**Linear thermal expansion coefficient at 300 K and bulk modulus of crystals with the cubic Laves structure, calculated values**

The table lists the linear thermal expansion coefficient at 300 K and bulk modulus of 15 crystals with the cubic Laves structure, calculated with PBEsol in Quantum ESPRESSO 7.5.

```
crystal  linear thermal expansion at 300 K (×10⁻⁶/K)  bulk modulus (GPa)
LaMg2                                          16.91               37.99
NaZn2                                          30.85               43.94
CaAl2                                          15.74               60.03
LaAl2                                          11.53               71.86
YAl2                                           11.28               84.56
ScAl2                                          11.60               92.84
MgCu2                                          14.79              108.37
NaPt2                                           9.58              143.46
SrIr2                                          12.91              166.80
YRh2                                            8.52              173.78
LaIr2                                           7.88              194.78
ZrMo2                                           4.95              202.95
HfMo2                                           5.05              211.81
TaV2                                            6.44              212.51
ZrW2                                            4.52              228.87
```

The highest bulk modulus in the table belongs to ZrW2 (228.87 GPa). The lowest belongs to LaMg2 (37.99 GPa). Linear thermal expansion coefficient at 300 K and bulk modulus broadly run against each other in this set, with a larger linear thermal expansion coefficient at 300 K usually matched by a lower bulk modulus.

The tendency does not hold for MgCu2 and LaAl2. Although MgCu2 has a larger linear thermal expansion coefficient at 300 K (14.79 ×10⁻⁶/K, against 11.53 ×10⁻⁶/K for LaAl2), its bulk modulus of 108.37 GPa is higher than the 71.86 GPa of LaAl2. SrIr2 and YAl2 also do not follow the trend. The linear thermal expansion coefficient at 300 K is larger for SrIr2 (12.91 ×10⁻⁶/K) than for YAl2 (11.28 ×10⁻⁶/K), while the bulk modulus of SrIr2 (166.80 GPa) is higher than that of YAl2 (84.56 GPa). The group series ScAl2 92.84 GPa, YAl2 84.56 GPa, LaAl2 71.86 GPa shows a steady decrease in bulk modulus from each member to the next.